Films that contain manganese: work function, density of states near the Fermi level and maximum atomic spin moment

This entry covers 6 films that contain manganese. Their work function, density of states near the Fermi level and maximum atomic spin moment were calculated with HSE06, using the unnamed plane-wave code. PBEsol was used for the preceding structure relaxation.

| crystal | crystal structure | film | work function (eV) | DOS within 0.2 eV of the Fermi level (states/eV per atom) | max. spin moment of an atom (μB) |
|---|---|---|---|---|---|
| NbMnIr2(101) | – | 9 Å, Mn at the surface | 4.33 | 0.639 | 4.3 |
| Mn2ZnO6(10-10) | P-31m | 12.4 Å | 8.07 | 0.110 | 2.6 |
| MnNi3(311) | Cu3Au type | 5.3 Å | 4.21 | 0.276 | 4.2 |
| Ba2TiMnSe6(10-10) | P-3m1 | 6.0 Å | 4.12 | 0.179 | 3.6 |
| Mn2Al3B10(10-11) | – | 10 Å, Mn at the surface | 4.32 | 0.123 | 3.7 |
| Mn2GaCo(110) | F-43m | 4.0 Å | 3.89 | 0.330 | 4.2 |

The maximum atomic spin moment is largest for NbMnIr2(101), with 4.3 μB. It is smallest for Mn2ZnO6(10-10), with 2.6 μB. In this table, the density of states near the Fermi level tends to be higher where the maximum atomic spin moment is larger. Compare Mn2Al3B10(10-11) with Ba2TiMnSe6(10-10). The maximum atomic spin moment of Mn2Al3B10(10-11) is larger, at 3.7 μB versus 3.6 μB. Its density of states near the Fermi level, at 0.123 states/eV per atom versus 0.179 states/eV per atom, is lower all the same.